Listed below are the calculated distance to the site's neighbours and change in volume per atom of 7 point defects in crystals that contain oxygen. The calculations were done with SevenNet-l3i5 in SevenNet.

```
crystal    crystal structure                                            defect  mean distance to neighbours (Å)  change in volume (%)
KLaTi2O6              P4/mmm                        Cl-doped, cell of 40 atoms                            2.325                  3.21
MgZn2CdO4                 Pm                                           12.5% F                            2.245                  2.30
LaYAl2O6                 R32                        Ba-doped, cell of 40 atoms                            2.566                  1.40
BaTiO3                  Pmm2  8.33% C, +1.5% biaxial strain in the (100) plane                            1.999                  0.78
In2O3                   R-3c                                          6.25% Li                            2.317                  0.17
AlCo2O4                 Imma                        Zn-doped, cell of 28 atoms                            1.973                 −0.22
CuO                 P4_2/mmc                                           6.25% N                            1.913                 −0.34
```

Of all entries, Cl-doped KLaTi2O6 shows the largest change in volume per atom, at 3.21 %, while CuO with 6.25% N shows the smallest change in volume per atom, at −0.34 %. In most cases, a larger change in volume per atom goes together with a larger distance to the site's neighbours. The trend does not hold for Cl-doped KLaTi2O6 and Ba-doped LaYAl2O6. Although Cl-doped KLaTi2O6 has the larger change in volume per atom of the two (3.21 % against 1.40 %), its distance to the site's neighbours is smaller than that of Ba-doped LaYAl2O6 (2.325 Å against 2.566 Å).